**Substitution energy and density of states near the Fermi level of lanthanum-doped crystals**

The table below holds 6 lanthanum-doped crystals. Its columns give the substitution energy and density of states near the Fermi level. The values come from calculations with PBE in GPAW.

\begin{tabular}{lrrrr}
\hline
crystal & crystal structure & defect & substitution energy (eV) & DOS within 0.4 eV of the Fermi level (states/eV per atom) \\
\hline
BaSi2 & CdI2 type & La-doped, cell of 27 atoms & -0.46 & 0.354 \\
Ba5Si3 & P4/ncc & La-doped, cell of 32 atoms & -0.06 & 0.635 \\
Ba2TiNbO6 & P4/mmm & La-doped, cell of 30 atoms & -0.46 & 0.253 \\
Li & bcc & La-doped, cell of 54 atoms & 0.81 & 0.532 \\
SrGa2 & P6/mmm & La-doped, cell of 24 atoms & -0.43 & 0.481 \\
YB6 & Pm-3m & La-doped, cell of 56 atoms & -1.04 & 0.126 \\
\hline
\end{tabular}

Crystals with a higher density of states near the Fermi level mostly have a higher substitution energy as well. This is a tendency, not a strict rule. Compare La-doped Ba5Si3 with La-doped Li. The density of states near the Fermi level of La-doped Ba5Si3 is higher, 0.635 states/eV per atom against 0.532 states/eV per atom. But the substitution energy of La-doped Ba5Si3 is lower, −0.06 eV against 0.81 eV. The highest density of states near the Fermi level in the table is that of La-doped Ba5Si3. The lowest is that of La-doped YB6. The defect energies use the pure elements as the source and sink of atoms. The defects themselves are neutral.